A table of effective electron mass and minimum direct gap for crystals of space group Fd-3m that contain oxygen

The table lists the effective electron mass and minimum direct gap of 11 crystals of space group Fd-3m that contain oxygen. All values were calculated with PBE in VASP 6.6.1.

| crystal | electron mass (mₑ) | minimum direct gap (eV) |
|---|---|---|
| Ta2Pb2O7 | 1.0 | 1.678 |
| Sr2Ta2O7 | 0.8 | 1.638 |
| Ba2Ta2O7 | 0.8 | 1.147 |
| Ta2Zn2O7 | 0.3 | 1.893 |
| RbAlO2 | 0.4 | 3.368 |
| Sn2Bi2O7 | 0.4 | 2.916 |
| Ta2Cd2O7 | 0.3 | 2.384 |
| La2Hf2O7 | 2.3 | 4.317 |
| In2Si2O7 | 0.3 | 2.268 |
| Lu2Hf2O7 | 0.5 | 2.699 |
| Ca2Ta2O7 | 0.7 | 2.312 |

The minimum direct gap ranges from 1.147 eV for Ba2Ta2O7 to 4.317 eV for La2Hf2O7. In this table, effective electron mass and minimum direct gap show no clear relation. For the 6 crystals that contain tantalum, the minimum direct gap averages 1.842 eV. The remaining crystals average 3.114 eV.